Below are the volume per atom and formation energy for 7 crystals of three elements, calculated with SevenNet-0 as implemented in SevenNet 0.13.0.

| crystal | structure | volume per atom (Å³) | formation energy (eV/atom) |
|---|---|---|---|
| Si3Ge2Sn3 | P1 | 24.59 | 0.23 |
| Al4CuRu | P4/nmm | 16.79 | -0.30 |
| CoPd3Si8 | Pm-3m | 15.55 | -0.33 |
| LiAg5F6 | P-3m1 | 14.13 | -1.28 |
| ZrHf5N6 | C2/m | 11.79 | -1.78 |
| ZrTiO4 | P-4m2 | 10.89 | -3.09 |
| HfMoN2 | P-3m1 | 10.87 | -0.96 |

Looking at the formation energy, the extremes are Si3Ge2Sn3 at 0.23 eV/atom and ZrTiO4 at -3.09 eV/atom. There is a general tendency for the volume per atom to be larger where the formation energy is higher, with some exceptions. The trend breaks for HfMoN2 relative to ZrHf5N6, where a higher formation energy (-0.96 eV/atom rather than -1.78 eV/atom) comes with a volume per atom that is smaller, namely 10.87 Å³ rather than 11.79 Å³.